### Table of volume per atom and density for crystals that contain tungsten

This section reports the volume per atom and density of 11 crystals that contain tungsten. The values were calculated with VASP 6.6.1, using r2SCAN. Mean atomic masses were derived from the formulas and are not outputs of the calculations.

| crystal | volume per atom (Å³) | mean atomic mass (u) | density (g/cm³) |
|---|---|---|---|
| TiNbW2O8 (Pmmm) | 11.18 | 53.0 | 7.876 |
| WO3 (P2_1/c) | 13.50 | 58.0 | 7.128 |
| Al4W (Cm) | 15.81 | 58.4 | 6.128 |
| WCO (C2/m) | 9.47 | 70.6 | 12.377 |
| HfW2N3 (P-3m1) | 10.64 | 98.0 | 15.294 |
| HfWSi2 (Pmc2_1) | 15.42 | 104.6 | 11.269 |
| WMo3 (P4/mmm) | 15.69 | 117.9 | 12.480 |
| Ta6WGe7 (C2/m) | 17.56 | 127.0 | 12.008 |
| NbW (R-3m) | 17.35 | 138.4 | 13.245 |
| Pd5Pt3W4 (C2) | 15.02 | 154.4 | 17.069 |
| TaW2Mo (C2/c) | 16.33 | 161.1 | 16.389 |

The densities range from 6.128 g/cm³ for Al4W to 17.069 g/cm³ for Pd5Pt3W4. In general, the mean atomic mass is higher where the density is higher.

A counterexample is HfW2N3, whose density (15.294 g/cm³) is higher than that of Ta6WGe7 (12.008 g/cm³) but whose mean atomic mass (98.0 u) is lower than the value for Ta6WGe7 (127.0 u). Ta6WGe7 is less dense than HfW2N3 despite its heavier atoms. This follows from the larger volume per atom of Ta6WGe7, 17.56 Å³ against 10.64 Å³. For TiNbW2O8 and Al4W, the tendency is not followed either. TiNbW2O8 is found to have the higher density of the two (7.876 g/cm³ and 6.128 g/cm³, respectively), whereas the mean atomic mass calculated for TiNbW2O8 (53.0 u) is lower than that calculated for Al4W (58.4 u). Although the atoms of Al4W are heavier, it is the less dense of the two, because they take up more room: 15.81 Å³ per atom against 11.18 Å³ for TiNbW2O8. The mean density is 9.127 g/cm³ among the 3 crystals that contain oxygen and 12.985 g/cm³ among those that do not. For WCO and WMo3, the densities agree closely (12.377 g/cm³ and 12.480 g/cm³), while the mean atomic mass is 70.6 u for the first and 117.9 u for the second.